We calculated the elastic constant C44, elastic constant C33 and density of 9 crystals of two elements with PBEsol, using VASP 6.6.1, and list them in the following table.

| crystal | C44 (GPa) | C33 (GPa) | density (g/cm³) |
|---|---|---|---|
| Rb3Sb (P6_3/mmc) | 3.9 | 24.71 | 3.29 |
| HgTe (P3_221) | 18.3 | 56.31 | 9.10 |
| CaSi2 (P6/mmm) | 45.3 | 81.84 | 2.69 |
| PbH2 (rutile) | 11.2 | 84.08 | 7.53 |
| TaS4 (P4/mcc) | 43.2 | 181.32 | 5.64 |
| Ge2C (I4_1/amd) | 94.6 | 191.20 | 5.76 |
| BaPd5 (P6/mmm) | 59.5 | 226.81 | 9.92 |
| MoSb (WC type) | 140.4 | 297.35 | 9.38 |
| MoN (WC type) | 133.6 | 782.24 | 9.21 |

CaSi2 sits at the bottom of the density range with 2.69 g/cm³, and BaPd5 at the top with 9.92 g/cm³. Crystals with a higher elastic constant C33 tend to have a higher density as well. Compared with HgTe, TaS4 has a higher elastic constant C33 (181.32 GPa versus 56.31 GPa) and yet a lower density (5.64 g/cm³ versus 9.10 g/cm³). A further departure occurs for MoN and BaPd5: although MoN has a higher elastic constant C33 (782.24 GPa versus 226.81 GPa), its density (9.21 g/cm³) is lower than that of BaPd5 (9.92 g/cm³).